**Longitudinal speed of sound, elastic constant C11, elastic constant C13 and density of crystals of space group I-42m**

Here we look at 11 crystals of space group I-42m. The table shows their longitudinal speed of sound, elastic constant C11, elastic constant C13 and density. We calculated these values with PBEsol, using the unnamed plane-wave code.

\begin{tabular}{lrrrr}
\hline
crystal & longitudinal speed of sound (km/s) & C11 (GPa) & C13 (GPa) & density (g/cm³) \\
\hline
Ag2HgSnSe4 & 3.325 & 63.3 & 48.67 & 6.459 \\
Li2HgSiSe4 & 3.380 & 55.5 & 28.54 & 4.931 \\
Mg2AlAuTe4 & 3.511 & 57.0 & 38.21 & 5.191 \\
Zn2AlCuTe4 & 3.961 & 75.4 & 43.26 & 5.551 \\
Cu2HgSiSe4 & 4.034 & 92.2 & 59.17 & 6.324 \\
BaNa2SiS4 & 4.096 & 71.3 & 21.69 & 2.939 \\
GaCd2AgS4 & 4.370 & 82.7 & 58.24 & 4.833 \\
CdAg2SiS4 & 4.474 & 85.0 & 60.40 & 4.667 \\
HfZnCu2S4 & 4.476 & 102.3 & 72.93 & 5.397 \\
Mg2InCuS4 & 5.254 & 81.5 & 57.03 & 3.410 \\
Cu3AsS4 & 5.308 & 113.3 & 71.33 & 4.598 \\
\hline
\end{tabular}

A pattern appears when we sort by elastic constant C11. As the elastic constant C11 becomes higher, the elastic constant C13 mostly becomes higher. Some crystals may break the pattern. The trend has exceptions, and BaNa2SiS4 and Mg2AlAuTe4 are one example. BaNa2SiS4 has a higher elastic constant C11 than Mg2AlAuTe4 (71.3 GPa versus 57.0 GPa). Still, the elastic constant C13 of BaNa2SiS4 is lower (21.69 GPa versus 38.21 GPa). Let us start with the elastic constant C13. HfZnCu2S4 has the highest elastic constant C13 in the table, at 72.93 GPa. BaNa2SiS4 has the lowest, at 21.69 GPa.